**Calculated elastic constant C33 and elastic constant C44 for crystals that contain lanthanum**

The following table covers 10 crystals that contain lanthanum. It shows their calculated elastic constant C33 and elastic constant C44, obtained with PBE in the unnamed code.

\begin{tabular}{lrr}
\hline
crystal & C33 (GPa) & C44 (GPa) \\
\hline
KLaZr2O6 (P4/mmm) & 319.7 & 68 \\
LaLuAl2O6 (P-3m1) & 258.7 & 115 \\
BaLaCu2O6 (P4/mmm) & 239.7 & 73 \\
La2NiS4 (I4/mmm) & 106.8 & 19 \\
LaMgGa (P-62m) & 87.5 & 47 \\
LaHS (P4/nmm) & 78.9 & 44 \\
La2Pb (P6\_3/mmc) & 77.9 & 20 \\
La2TlCdAg4 (P4/mmm) & 72.0 & 11 \\
LaAgBiSb (P4/nmm) & 67.6 & 32 \\
LaZnSbS (P4/nmm) & 35.8 & 11 \\
\hline
\end{tabular}

Averaged over the 3 crystals that contain oxygen, the elastic constant C44 is 85 GPa. Averaged over all other crystals, it is 26 GPa. For most crystals here, the elastic constant C44 and the elastic constant C33 change in the same direction. A higher elastic constant C44 usually comes with a higher elastic constant C33. LaHS and La2NiS4 go against this tendency. LaHS has the higher elastic constant C44 of the two (44 GPa and 19 GPa), but its elastic constant C33 of 78.9 GPa is lower than that of La2NiS4, which is 106.8 GPa.